## Films with (10-10) faces: surface energy and mean nearest-neighbour distance

The table below holds the surface energy and mean nearest-neighbour distance for 9 films with (10-10) faces. All values are computed with PET-OMAD-S in UPET 0.3.1.

```
crystal         crystal structure    film  surface energy (J/m²)  mean nearest-neighbour distance (Å)
Hf3CN2(10-10)              P6_322   9.4 Å                  2.921                               2.1702
Zn3Se2S(10-10)             P6_3mc   3.4 Å                  0.311                               2.3032
AuSn(10-10)             NiAs type  15.3 Å                  0.662                               2.7956
LiBr(10-10)              wurtzite   7.2 Å                  0.175                               2.4318
MgCdSe2(10-10)             P6_3mc   7.5 Å                  0.435                               2.5169
Ru(10-10)                     hcp  14.0 Å                  3.193                               2.6106
TaMoN2(10-10)               P-3m1   5.0 Å                  1.932                               2.0898
MgTe(10-10)              wurtzite  16.0 Å                  0.308                               2.7497
Mg3Cd(10-10)             P6_3/mmc  10.9 Å                  0.642                               3.0407
```

The surface energy and the mean nearest-neighbour distance do not follow each other in any clear way here. Averaged over the 3 crystals that contain magnesium, the surface energy is 0.462 J/m². For the rest it is 1.532 J/m².